Listed below are 12 crystals that contain nickel together with their density of states near the Fermi level, degree of spin polarisation near the Fermi level and net spin moment per atom. These quantities were computed with PW91, and the calculations were run in FLEUR MaX-R8.1. Prior to these calculations, the structures were relaxed with PBEsol.

| crystal | DOS within 0.2 eV of the Fermi level (states/eV per atom) | degree of spin polarisation (%) | net moment per atom (μB) |
|---|---|---|---|
| MnFe2Ni2Pt3 (Pmmm) | 0.844 | 32.8 | 1.44 |
| FeCoNi5Pd (P4/mmm) | 1.314 | 77.7 | 1.03 |
| Fe2Ni3Pt3 (P4mm) | 0.885 | 54.0 | 1.13 |
| Ni2Pd (P-6m2) | 1.955 | 80.0 | 0.54 |
| Ni3Pt (Cu3Au type) | 1.615 | 60.7 | 0.55 |
| FeCo3Ni3Pd (P-4m2) | 1.108 | 69.1 | 1.20 |
| MnFe5Co2NiPt (Pm) | 0.966 | 21.7 | 1.93 |
| Fe4Ni3Pt (I4/mmm) | 0.632 | 32.2 | 1.59 |
| CoNiPt (P3m1) | 1.145 | 69.7 | 0.92 |
| Ni2Pd (P-3m1) | 1.601 | 76.0 | 0.54 |
| Nd2NiSi3 (P-6m2) | 4.950 | 84.3 | 1.10 |
| Fe2CoNi (P4/mmm) | 1.179 | 76.2 | 1.95 |

The 7 crystals that contain iron have a mean net spin moment per atom of 1.47 μB, while the remaining crystals have a mean of 0.73 μB. In general, the net spin moment per atom tends to be smaller where the density of states near the Fermi level is higher. Fe2CoNi and Fe2Ni3Pt3 do not follow the tendency. The density of states near the Fermi level is 1.179 states/eV per atom for Fe2CoNi and 0.885 states/eV per atom for Fe2Ni3Pt3, so higher for Fe2CoNi, while the net spin moment per atom of Fe2CoNi (1.95 μB) is larger than that of Fe2Ni3Pt3 (1.13 μB).